I ran SevenNet-0 calculations in SevenNet for 9 crystals that contain chromium and collected their elastic constant C11 and Young's modulus in the table below.

```
crystal    structure  C11 (GPa)  Young's modulus (GPa)
CrAgTeSe         R3m      70.92                   23.7
CrFeCoGe       F-43m     225.10                   31.4
Sr2CrHgS4     P4/mmm      68.78                   36.6
NaCrTe2         R-3m      56.86                   42.0
Cr2MoN3        P-3m1     338.91                   96.1
NbCrS2O10         P4     171.94                   99.9
LaYCr2O6      P4/mmm     322.16                  186.7
CrW2MoN4       P-3m1     547.05                  194.1
CrMoO6        P4/mmm     384.29                  202.1
```

CrMoO6 has the highest Young's modulus in the table, 202.1 GPa, and CrAgTeSe has the lowest Young's modulus, 23.7 GPa. On the whole, the elastic constant C11 is higher where the Young's modulus is higher. NaCrTe2 and CrAgTeSe go against this. NaCrTe2 has the higher Young's modulus of the two, 42.0 GPa compared with 23.7 GPa, but its elastic constant C11, 56.86 GPa, is lower than the 70.92 GPa of CrAgTeSe. Among the entries, 3 crystals contain molybdenum. Their mean Young's modulus is 164.1 GPa, while the others average 70.0 GPa. These are calculated results only. They do not show whether all the crystals can be made, and some have never existed except on paper.